The mean nearest-neighbour distance and density of crystals that contain sulfur

For 15 crystals that contain sulfur, the table gives the mean nearest-neighbour distance and density as r2SCAN+D3(BJ)-ATM calculations in the unnamed plane-wave code yield them.

\begin{tabular}{lrrr}
\hline
crystal & structure & mean nearest-neighbour distance (Å) & density (g/cm³) \\
\hline
Cu2ZnSnS4 & I-42m & 2.311 & 4.660 \\
InS & P6\_3/mmc & 2.522 & 4.576 \\
As2SeSBrCl & Pm & 2.481 & 4.280 \\
ZrPtSe2S2 & P2/m & 2.491 & 6.221 \\
HfSnS4 & P2/m & 2.545 & 5.097 \\
In2CuAsS2 & I-4m2 & 2.436 & 5.141 \\
In4GeSb2S & I-42m & 2.677 & 5.391 \\
Ga3InTeSeS2 & P3m1 & 2.495 & 4.789 \\
Zr3SnS8 & Imm2 & 2.560 & 3.932 \\
VW3Se2S6 & P3m1 & 2.413 & 7.052 \\
SiS2 & I-42d & 2.134 & 2.347 \\
K3Ta2NbS9 & P4/mmm & 2.610 & 4.232 \\
Ag4SO & P-43m & 2.102 & 6.233 \\
Ge2SnSe3S3 & P31m & 2.496 & 4.846 \\
Hg8Te2Se3S3 & P3m1 & 2.626 & 7.783 \\
\hline
\end{tabular}

Of all entries, In4GeSb2S shows the largest mean nearest-neighbour distance (2.677 Å), while Ag4SO shows the smallest (2.102 Å). Across the table, the mean nearest-neighbour distance and the density appear unrelated. The mean nearest-neighbour distance hardly separates K3Ta2NbS9 from Hg8Te2Se3S3, at 2.610 Å and 2.626 Å, while the density does, at 4.232 g/cm³ and 7.783 g/cm³.